# Results: band gap and mean nearest-neighbour distance for single layers that contain sulfur

For 7 single layers that contain sulfur I calculated the band gap and mean nearest-neighbour distance with revPBE+D3(BJ), using SIESTA 5.4.2. The results are in the table.

\begin{tabular}{lrr}
\hline
crystal & band gap (eV) & mean nearest-neighbour distance (Å) \\
\hline
ZnAl2S4 & 0.00 & 2.28 \\
InSbTe2S & 0.27 & 2.87 \\
Sn4TeSe4S3 & 0.74 & 2.70 \\
SnSeS & 0.95 & 2.66 \\
BiSbTe2S & 1.01 & 2.94 \\
In2SeS & 1.86 & 2.62 \\
Ga2SeS & 2.42 & 2.43 \\
\hline
\end{tabular}

The mean nearest-neighbour distance ranges from 2.28 Å for ZnAl2S4 to 2.94 Å for BiSbTe2S. There is no clear tendency linking band gap and mean nearest-neighbour distance among these entries.